Computed volume per atom, density, minimum optical phonon frequency and maximum zone-centre phonon frequency without LO shift of selected crystals of space group P3m1

Calculated values of volume per atom, density, minimum optical phonon frequency and maximum zone-centre phonon frequency without LO shift are given below for 8 crystals of space group P3m1. All were obtained with PET-OMAD-S+D3(BJ) in UPET.

```
crystal    volume per atom (Å³)  density (g/cm³)  min. optical phonon at Γ (cm⁻¹)  max. phonon at Γ, no LO shift (cm⁻¹)
Al4TeSe2S                 23.86             3.70                            -27.5                                 458.5
Cd2PI                     29.38             5.41                             32.8                                 321.1
Mo2TeSe2S                 19.02             7.41                             33.2                                 420.9
InAlSb2                   30.60             5.23                             35.0                                 307.9
GaInSbP                   25.98             5.39                             40.2                                 336.9
Al2GaSb3                  27.97             4.84                             41.8                                 335.2
Zn2IN                     18.48             6.10                             74.5                                 633.5
Al2GaP2N                  16.73             3.30                             78.0                                 687.1
```

On the whole, the maximum zone-centre phonon frequency without LO shift is lower where the volume per atom is larger, although the tendency is not strict. One departure from this is found for Al4TeSe2S compared with Mo2TeSe2S. The volume per atom is larger for Al4TeSe2S (23.86 Å³ against 19.02 Å³), but the maximum zone-centre phonon frequency without LO shift is higher (458.5 cm⁻¹ against 420.9 cm⁻¹). Negative entries in the phonon frequency table stand for imaginary frequencies, which indicate that the structure is not stable in the form given.